# Computed values of density, elastic constant C44 and lattice parameter a for crystals with the Heusler structure

The following table holds calculated density, elastic constant C44 and lattice parameter a for 9 crystals with the Heusler structure. The calculations used MACE-MPA-0 and were run in MACE 0.3.16.

```
crystal  density (g/cm³)  C44 (GPa)  a (Å)
Al2NiRu             6.95      122.0   5.89
Co2NiSn             9.51       99.5   5.91
FeCoPt2            14.90      122.8   6.08
TiTaCu2            10.12       82.4   6.16
TiZn2Pt            10.54      108.1   6.18
TaAgRu2            12.99       84.2   6.31
TaNbMo2            11.42       44.3   6.47
Mg2CdAu             7.74       40.0   6.75
LuMgHg2            11.16       34.3   7.10
```

Of the crystals in the table, FeCoPt2 has the highest elastic constant C44, 122.8 GPa, and LuMgHg2 the lowest elastic constant C44, 34.3 GPa. The lattice parameter a and the elastic constant C44 mostly move in opposite directions: crystals with a larger lattice parameter a usually show a lower elastic constant C44. FeCoPt2 and Al2NiRu go against this tendency: FeCoPt2 has the larger lattice parameter a of the two (6.08 Å against 5.89 Å), yet its elastic constant C44, 122.8 GPa, is higher than that of Al2NiRu, 122.0 GPa.